Below are volume per atom and minimum direct gap for 13 crystals that contain antimony. The values were computed with PBEsol, using VASP 6.6.1. The mean atomic mass is not a calculated result. It follows from the formula.

\begin{tabular}{lrrr}
\hline
crystal & mean atomic mass (u) & volume per atom (Å³) & minimum direct gap (eV) \\
\hline
Li3SbS3 (R3c) & 34.11 & 19.084 & 2.455 \\
AgSbO2 (C2/m) & 65.41 & 16.740 & 1.750 \\
B5SbAs4 (R3m) & 47.55 & 14.488 & 1.667 \\
Li6SbAs (R-3m) & 29.79 & 15.611 & 1.539 \\
CsSb2Se4 (P-1) & 98.90 & 29.916 & 1.190 \\
K4AgAuBiSb (Cm) & 99.00 & 33.607 & 1.175 \\
BiSbSe3 (Pnma) & 113.53 & 26.905 & 0.835 \\
Al3GaSb4 (Cc) & 79.71 & 29.161 & 0.730 \\
Fe2SbAsS2 (P-1) & 62.08 & 14.964 & 0.646 \\
Al4SbP3 (Cm) & 40.33 & 22.408 & 0.634 \\
GaAlSb2 (Pm) & 85.06 & 28.942 & 0.395 \\
Ga2SbP (P-4m2) & 73.05 & 24.054 & 0.259 \\
AlGa3Sb4 (Cm) & 90.40 & 28.749 & 0.202 \\
\hline
\end{tabular}

Volume per atom and mean atomic mass tend to rise together: where volume per atom is larger, mean atomic mass is mostly higher. One exception: Li3SbS3, with volume per atom 19.084 Å³, has a mean atomic mass of 34.11 u, while Fe2SbAsS2, with volume per atom 14.964 Å³, has 62.08 u. So Li3SbS3 has the larger volume per atom but its mean atomic mass is lower.

Volume per atom: maximum 33.607 Å³ (K4AgAuBiSb), minimum 14.488 Å³ (B5SbAs4). Mean volume per atom: 15.021 Å³ for the 3 crystals that contain arsenic, 25.957 Å³ for the rest.